### Minimum direct gap, ionisation energy and mean nearest-neighbour distance of single layers

Collected here are 20 single layers together with their minimum direct gap, ionisation energy and mean nearest-neighbour distance, as calculated in VASP with PBEsol.

| crystal | minimum direct gap (eV) | ionisation energy (eV) | mean nearest-neighbour distance (Å) |
|---|---|---|---|
| As2Te2Se | 1.12 | 4.9 | 2.7884 |
| AlBAs2 | 1.55 | 5.2 | 2.0555 |
| GeSnSb4Se8 | 0.65 | 5.2 | 2.7664 |
| PdPtSe2S2 | 1.38 | 5.3 | 2.2799 |
| TiS3 | 0.22 | 5.4 | 2.2438 |
| Zr2HfSe6 | 1.14 | 5.5 | 2.6592 |
| TiGeO3 | 2.04 | 5.7 | 1.9238 |
| Y2Te2Se | 1.44 | 5.7 | 2.9525 |
| GeSnSe3S | 0.36 | 5.9 | 2.5358 |
| Al4Se3S | 2.04 | 6.0 | 2.3979 |
| BePS3 | 2.03 | 6.0 | 2.1017 |
| BiAsN2F2 | 2.40 | 6.0 | 1.8206 |
| TiSe2 | 0.75 | 6.1 | 2.5337 |
| Mg2GeBr6 | 3.34 | 6.4 | 2.6817 |
| CdGeBr6 | 1.58 | 6.9 | 2.5273 |
| LiBr | 5.45 | 7.3 | 2.5004 |
| CdHgCl4 | 2.75 | 7.6 | 2.6398 |
| CaHgCl4 | 2.69 | 7.6 | 2.6927 |
| TiCdCl6 | 2.07 | 7.8 | 2.3769 |
| LiBrO4 | 3.60 | 8.3 | 1.7033 |

Crystals with a higher ionisation energy tend to have a larger minimum direct gap as well. One exception is GeSnSe3S, which has a higher ionisation energy than AlBAs2 (5.9 eV against 5.2 eV) but a smaller minimum direct gap (0.36 eV against 1.55 eV). The same departure appears when TiSe2 is set against TiGeO3, since TiSe2 has the higher ionisation energy of the two (6.1 eV versus 5.7 eV) while its minimum direct gap is smaller, at 0.75 eV as opposed to 2.04 eV. Among the crystals, 4 contain bromine. Their minimum direct gap averages 3.49 eV, while that of the others averages 1.54 eV.